This brief covers 6 crystals that contain lutetium. The density, band gap, bulk modulus and volume per atom in the table come from my r2SCAN calculations in VASP.

| crystal | structure | density (g/cm³) | band gap (eV) | bulk modulus (GPa) | volume per atom (Å³) |
|---|---|---|---|---|---|
| LuNiP | half-Heusler | 8.86 | 0.63 | 127.8 | 16.54 |
| LuB6 | Pm-3m | 5.91 | 0.00 | 181.8 | 9.62 |
| LuWO4 | Cmmm | 9.26 | 0.00 | 207.7 | 12.64 |
| Lu3TlC | Pm-3m | 11.41 | 0.00 | 94.8 | 21.58 |
| LuIr | CsCl type | 16.33 | 0.00 | 163.8 | 18.67 |
| GdLuO3 | P3m1 | 9.35 | 4.37 | 152.8 | 13.50 |

As a rule, the density is higher where the volume per atom is larger, with some exceptions. LuNiP and LuWO4 do not fit the tendency. With 16.54 Å³ against 12.64 Å³, LuNiP has the larger volume per atom, while its density of 8.86 g/cm³ is lower than the 9.26 g/cm³ of LuWO4. The density of a crystal is its mean atomic mass divided by its volume per atom. In units of u and Å³, the ratio times 1.6605 is the density in g/cm³. For volume per atom, the range runs from 9.62 Å³ for LuB6 up to 21.58 Å³ for Lu3TlC.